# Computed band gaps across crystals of space group R-3m that contain oxygen

For 9 crystals of space group R-3m that contain oxygen, the table gives the band gaps. These are calculated values, obtained with WC in Elk 10.4.9. Structures were relaxed with PBEsol first, and the properties were then calculated on those fixed structures with a different method. The mean atomic mass in the table is taken from the formula, not from the calculations.

```
crystal    mean atomic mass (u)  band gap (eV)
Hf2BO                      95.9          0.000
Nb4CNO2                    53.7          0.000
Na2Li2SeO                  25.8          1.246
LiRhO2                     35.5          1.379
Na2Li2SO                   18.0          1.834
BaHgO2                     92.5          2.486
KScO2                      29.0          3.622
KLaO2                      52.5          3.780
KYO2                       40.0          3.996
```

Within this table, the band gap and the mean atomic mass look unrelated. The 3 crystals that contain potassium have a mean band gap of 3.799 eV. The others average 1.157 eV.